Calculated maximum shift of a host atom and maximum gap near the Fermi level of point defects in crystals that contain niobium

We calculate the maximum shift of a host atom and maximum gap near the Fermi level of 15 point defects in crystals that contain niobium with PBE, using VASP, and collect the results in the table below.

| crystal | crystal structure | defect | max. shift of a host atom (Å) | max. gap near the Fermi level (eV) |
|---|---|---|---|---|
| TaNbB2O8 | I-4m2 | Ta-on-Nb antisite, cell of 48 atoms | 0.002 | 2.94 |
| TaNbO5 | P2_1/m | Ta-on-Nb antisite, cell of 28 atoms | 0.042 | 2.00 |
| NbVO5 | Cm | V-on-Nb antisite, cell of 28 atoms | 0.159 | 1.42 |
| RbNbO3 | P4mm | Rb vacancy, cell of 29 atoms | 0.159 | 1.80 |
| NaLiNb2O6 | R3 | Li vacancy, cell of 39 atoms | 0.159 | 2.99 |
| Rb3NbO8 | I-42m | Rb vacancy (8-fold site), cell of 23 atoms | 0.210 | 2.64 |
| LiNbMnO4 | P4_322 | Li vacancy, cell of 27 atoms | 0.228 | 0.94 |
| Y2TaNbO8 | C2 | Nb interstitial, cell of 25 atoms | 0.281 | 2.19 |
| K3TaNb2O9 | P4mm | Nb vacancy (site 1 of 2), cell of 29 atoms | 0.286 | 1.21 |
| K2NaNb3O9 | P3m1 | O vacancy (site 3 of 3), cell of 29 atoms | 0.352 | 1.77 |
| KNbO3 | R3m | O vacancy, cell of 34 atoms | 0.376 | 1.67 |
| Mg4NbAlO8 | I-4 | Mg vacancy, cell of 27 atoms | 0.572 | 3.44 |
| Li16Nb2N8O | R-3 | N interstitial, cell of 28 atoms | 0.642 | 1.16 |
| Li2TaNbO6 | Amm2 | O vacancy (next to 2 Li and 1 Ta), cell of 29 atoms | 0.743 | 2.31 |
| YNbO4 | P2_1 | Nb vacancy, cell of 23 atoms | 0.884 | 2.03 |

This set of crystals shows no clear link between maximum shift of a host atom and maximum gap near the Fermi level. Of all entries, the Nb vacancy in YNbO4 shows the largest maximum shift of a host atom (0.884 Å) and the Ta-on-Nb antisite in TaNbB2O8 the smallest (0.002 Å).